The values below are calculated, not measured. They give the maximum zone-centre phonon frequency without LO shift, formation energy, bulk modulus and mean nearest-neighbour distance of 16 crystals of space group Pm, from MACE-MPA-0 runs in MACE 0.3.16.

```
crystal,"max. phonon at Γ, no LO shift (cm⁻¹)",formation energy (eV/atom),bulk modulus (GPa),mean nearest-neighbour distance (Å)
Hf2SiGeO8,815.14,-2.8901,210.1,1.9141
ZrSi2GeO8,856.48,-2.5967,230.7,1.8494
Ti3NbB4,620.69,-0.8412,227.7,2.0932
Zr7NiSi8,371.24,-0.7918,126.5,2.5518
ZrPt7Si8,374.99,-0.6417,171.9,2.4502
Co2PdIrSi4,383.65,-0.5747,173.9,2.3226
PdPt2RuSi2Ge2,348.93,-0.5567,166.7,2.4483
Nb3NiSi4,443.22,-0.4751,195.6,2.4242
NiIrSiGe,386.85,-0.4619,170.4,2.3789
Ti2CoPdSi4,338.05,-0.4554,129.4,2.3626
CoPd2PtGe4,232.54,-0.3985,134.5,2.4494
Mg4CdHgAs4,234.62,-0.3668,48.9,2.7287
MnCo2NiB4,709.07,-0.3399,237.7,1.9577
AlGa7Sb2P6,420.56,-0.3294,69.1,2.4189
Ga3In3As4P2,328.48,-0.2857,60.1,2.4917
MnFe2Ni6Pd3,248.28,-0.0843,179.8,2.5293
```

The bulk modulus ranges from 48.9 GPa for Mg4CdHgAs4 to 237.7 GPa for MnCo2NiB4. As a rule, the bulk modulus is higher where the maximum zone-centre phonon frequency without LO shift is higher. The rule does not always hold. Among the departures from this tendency is AlGa7Sb2P6. Its maximum zone-centre phonon frequency without LO shift of 420.56 cm⁻¹ exceeds the 248.28 cm⁻¹ of MnFe2Ni6Pd3, whereas its bulk modulus (69.1 GPa) is lower than the 179.8 GPa found for MnFe2Ni6Pd3. Compare CoPd2PtGe4 with Mg4CdHgAs4. Their maximum zone-centre phonon frequency without LO shift is close, 232.54 cm⁻¹ and 234.62 cm⁻¹. But the bulk modulus is 134.5 GPa for CoPd2PtGe4 and 48.9 GPa for Mg4CdHgAs4.